# Computed change in volume per atom, substitution energy and maximum gap near the Fermi level for a set of antimony-doped crystals

The change in volume per atom, substitution energy and maximum gap near the Fermi level in this table belong to 12 antimony-doped crystals and result from calculations with PBEsol in GPAW.

<table>
<tr><th>crystal</th><th>crystal structure</th><th>defect</th><th>change in volume (%)</th><th>substitution energy (eV)</th><th>max. gap near the Fermi level (eV)</th></tr>
<tr><td>C</td><td>diamond</td><td>Sb-doped, cell of 32 atoms</td><td>9.774</td><td>14.04</td><td>3.37</td></tr>
<tr><td>ZnSiH2O4</td><td>Pm</td><td>Sb-doped, cell of 32 atoms</td><td>7.707</td><td>4.94</td><td>1.91</td></tr>
<tr><td>Ga7Te10</td><td>R32</td><td>Sb-doped, cell of 34 atoms</td><td>-0.375</td><td>0.83</td><td>0.77</td></tr>
<tr><td>GeO2</td><td>P4_2/mnm</td><td>Sb-doped, cell of 24 atoms</td><td>5.466</td><td>2.32</td><td>0.74</td></tr>
<tr><td>GeSe2</td><td>Fdd2</td><td>Sb-doped, cell of 36 atoms</td><td>0.570</td><td>0.71</td><td>0.50</td></tr>
<tr><td>CdTe</td><td>Imm2</td><td>Sb-doped, +1% biaxial strain in the (110) plane, cell of 32 atoms</td><td>-0.409</td><td>1.47</td><td>0.45</td></tr>
<tr><td>Li3Bi</td><td>P6_3/mmc</td><td>Sb-doped, cell of 24 atoms</td><td>-1.157</td><td>-0.33</td><td>0.37</td></tr>
<tr><td>Si7Ge</td><td>I-42m</td><td>Sb-doped, cell of 32 atoms</td><td>1.399</td><td>0.86</td><td>0.35</td></tr>
<tr><td>SiGe2</td><td>P3m1</td><td>Sb-doped, cell of 36 atoms</td><td>2.185</td><td>0.82</td><td>0.32</td></tr>
<tr><td>Si7Ge3</td><td>R3m</td><td>Sb-doped, cell of 30 atoms</td><td>1.191</td><td>0.95</td><td>0.31</td></tr>
<tr><td>SiGe</td><td>wurtzite</td><td>Sb-doped, cell of 36 atoms</td><td>1.304</td><td>0.96</td><td>0.26</td></tr>
<tr><td>GeTe</td><td>R3m</td><td>Sb-doped, +1% biaxial strain in the (0001) plane, cell of 32 atoms</td><td>-1.173</td><td>0.66</td><td>0.25</td></tr>
</table>

Of all entries, Sb-doped C shows the largest change in volume per atom (9.774 %) and Sb-doped GeTe the smallest (-1.173 %). Sort the table by change in volume per atom, and the substitution energy mostly increases along with it. Sb-doped SiGe2 does not fit this tendency: its change in volume per atom is larger than that of Sb-doped CdTe (2.185 % against -0.409 %), yet its substitution energy is lower, 0.82 eV against 1.47 eV.